Using Quantum ESPRESSO 7.5 with PBEsol, we computed the defect formation energy and density of states near the Fermi level of 13 point defects in crystals that contain nitrogen. The table summarizes the results.

```
crystal    crystal structure                                              defect  defect formation energy (eV)  DOS within 0.4 eV of the Fermi level (states/eV per atom)
Sc2TiAgN4              P-6m2                 Ti-on-Ag antisite, cell of 32 atoms                          -7.2                                                        0.2
TaNbIn2N4              P-6m2                        In vacancy, cell of 31 atoms                          -1.1                                                        0.3
Ti2N                P4_2/mnm                    H interstitial, cell of 25 atoms                          -0.7                                                        0.5
HfTi2N3               I4/mmm                 Hf-on-Ti antisite, cell of 30 atoms                           0.1                                                        0.4
Al2Ga2PN3               P3m1                         P vacancy, cell of 31 atoms                           0.1                                                        0.1
Zr3N2                   R-3c                        Zr vacancy, cell of 29 atoms                           1.7                                                        0.5
AlGaAsN                 P3m1                  Ga-on-N antisite, cell of 36 atoms                           1.9                                                        0.2
Nb2WCN2                 P3m1                    O interstitial, cell of 25 atoms                           3.6                                                        0.2
Ta6CN2                  P312                        Ta vacancy, cell of 26 atoms                           3.9                                                        0.4
Zr2CN                 P4/mmm                    C interstitial, cell of 33 atoms                           4.3                                                        0.3
Zr3CN2                 P-3m1  Zr vacancy (next to 3 C and 3 N), cell of 23 atoms                           5.8                                                        0.2
Ti2CN                   R-3m  Ti vacancy (next to 3 C and 3 N), cell of 31 atoms                           6.4                                                        0.3
TiTaNbN3                 P-6                        Ti vacancy, cell of 35 atoms                           6.5                                                        0.3
```

No clear link between density of states near the Fermi level and defect formation energy appears in these data. Energies of the defects, all neutral, refer to exchange of atoms with the pure elements.